## Table of minimum direct gap, ionisation energy and electron affinity for films that contain cadmium

These are my HSE06@PBE results from GPAW 26.7.0 for 11 films that contain cadmium, listing the minimum direct gap, ionisation energy and electron affinity of each. The crystal structures come from a prior PBE relaxation.

```
crystal           crystal structure                     film  minimum direct gap (eV)  ionisation energy (eV)  electron affinity (eV)
SrMgCdP2(0001)                    –  15 Å, Mg at the surface                      1.8                    4.24                    2.43
CsCdBr3(10-10)             P6_3/mmc                   20.5 Å                      4.1                    6.64                    2.58
Cd3Br2F4(111)                     –  10 Å, Br at the surface                      3.1                    7.93                    4.82
Cd3Cl2F4(111)                     –  10 Å, Cl at the surface                      4.1                    9.16                    5.03
Cd4Se3S(010)                     Cm                    6.5 Å                      2.5                    6.48                    3.95
Cd3TeSeS(010)                  Imm2                    8.8 Å                      1.8                    5.91                    4.07
ZnCd3Te2Se2(010)                 Cm                    8.9 Å                      2.1                    5.98                    3.89
CdSnO3(100)                    C2/m                    5.8 Å                      2.3                    8.28                    5.99
Cd2SnF6(100)                 I4/mmm                    5.9 Å                      3.5                    6.66                    3.79
Zn4CdSe4S(100)                 Imm2                    4.1 Å                      3.3                    6.59                    3.33
Cd4Te3Se(010)                    Cm                    6.9 Å                      2.3                    6.00                    3.67
```

I get a mean minimum direct gap of 3.6 eV for the 3 crystals that contain fluorine and 2.5 eV for all others. In general, the minimum direct gap and the ionisation energy go up together here. Where the minimum direct gap is larger, the ionisation energy tends to be higher too. I'd point to Zn4CdSe4S(100) and CdSnO3(100) as one exception. The minimum direct gap is 3.3 eV for Zn4CdSe4S(100) and 2.3 eV for CdSnO3(100), while the ionisation energy is 6.59 eV for Zn4CdSe4S(100) and 8.28 eV for CdSnO3(100), so the ionisation energy of Zn4CdSe4S(100) is lower despite its larger minimum direct gap.